### Table of surface energy and mean nearest-neighbour distance for films that contain nickel

For 10 films that contain nickel, the surface energy and mean nearest-neighbour distance given below were calculated with SevenNet-l3i5 using SevenNet.

```
crystal            crystal structure    film  surface energy (J/m²)  mean nearest-neighbour distance (Å)
NiS(11-20)                 NiAs type   6.8 Å                  −0.15                               2.2168
CeNi2SiGe(100)                  I4mm   4.1 Å                   1.21                               2.3700
NiCu5(100)                      C2/m   6.1 Å                   1.18                               2.5070
NiPt(110)                     P4/mmm   3.8 Å                   1.73                               2.5314
NiRuGe2(010)                  Pmn2_1   5.7 Å                   1.71                               2.4306
Ni2SiGe(010)                  P2_1/m   8.4 Å                   1.40                               2.2875
Fe2Ni(001)                    I4/mmm  16.7 Å                   2.28                               2.4395
LuNi2B2C(100)                 I4/mmm   3.5 Å                   1.79                               1.8032
CaZrNi2Sb2(11-20)                R3m   4.3 Å                   1.03                               2.5574
Fe5Ni(010)                      Cmmm   6.0 Å                   2.44                               2.4612
```

Of the crystals listed, CaZrNi2Sb2(11-20) has the largest mean nearest-neighbour distance (2.5574 Å) and LuNi2B2C(100) the smallest mean nearest-neighbour distance (1.8032 Å). No consistent connection between surface energy and mean nearest-neighbour distance appears in the table.